This table holds density of states near the Fermi level and substitution energy for 9 selenium-doped crystals that contain antimony. The calculations used PBEsol as implemented in VASP 6.6.1.

| crystal | crystal structure | defect | DOS within 0.4 eV of the Fermi level (states/eV per atom) | substitution energy (eV) |
|---|---|---|---|---|
| NiSbS | P2_13 | Se-doped, cell of 24 atoms | 0.43 | 0.24 |
| AlIn2SbP2 | P3m1 | Se-doped, cell of 24 atoms | 0.18 | 0.19 |
| CdSnSb2 | R3m | Se-doped, cell of 28 atoms | 0.29 | −0.15 |
| Sb3Te2 | R-3m | Se-doped, cell of 65 atoms | 0.50 | −0.16 |
| CaCuSb | P6_3/mmc | Se-doped, cell of 24 atoms | 0.35 | −0.21 |
| BaZnSnSb2 | Cmc2_1 | Se-doped, cell of 30 atoms | 0.23 | −0.63 |
| In7Sb2As5 | C2/m | Se-doped, cell of 28 atoms | 0.47 | −1.22 |
| SrHfSb2 | R-3m | Se-doped, cell of 28 atoms | 0.28 | −1.37 |
| AlInSbN | R3m | Se-doped, cell of 28 atoms | 0.24 | −1.58 |

In this set, the density of states near the Fermi level does not follow the substitution energy in any clear way. Of all crystals here, Se-doped Sb3Te2 has the highest density of states near the Fermi level (0.50 states/eV per atom) and Se-doped AlIn2SbP2 the lowest density of states near the Fermi level (0.18 states/eV per atom).